# Computed bulk modulus, Young's modulus, minimum direct gap and elastic constant C33 across crystals that contain strontium

For 13 crystals that contain strontium, the bulk modulus, Young's modulus, minimum direct gap and elastic constant C33 were calculated with PBEsol using VASP, and the table gives the results.

| crystal | bulk modulus (GPa) | Young's modulus (GPa) | minimum direct gap (eV) | C33 (GPa) |
|---|---|---|---|---|
| SrHfN2 (R-3m) | 170 | 298.83 | 0.7 | 365.15 |
| SrAg2S2 (P-3m1) | 66 | 70.20 | 0.7 | 102.72 |
| SrMgS2 (R-3m) | 64 | 91.39 | 3.1 | 113.61 |
| NaSrSb (P-62m) | 31 | 55.38 | 0.9 | 66.98 |
| Sr2SiO4 (I4/mmm) | 140 | 211.51 | 4.5 | 253.67 |
| SrCaLi2H6 (P4/mmm) | 48 | 115.86 | 1.3 | 126.04 |
| Sr2HfTiO6 (I4/m) | 173 | 222.12 | 2.7 | 360.37 |
| SrPH (R3m) | 41 | 62.23 | 1.5 | 63.20 |
| SrSe2 (I4/mcm) | 47 | 66.17 | 1.4 | 76.31 |
| Sr2ScTaO6 (P4/mmm) | 166 | 236.58 | 1.4 | 309.96 |
| SrAsH (R3m) | 37 | 55.25 | 1.5 | 56.73 |
| SrPtTeO6 (P312) | 105 | 120.24 | 2.3 | 110.80 |
| Sr2TiO4 (I4/mmm) | 138 | 201.34 | 2.1 | 250.18 |

Of the crystals listed, 5 contain oxygen. Their mean minimum direct gap is 2.6 eV, while that of the others is 1.4 eV. Across the table, the minimum direct gap says little about the bulk modulus.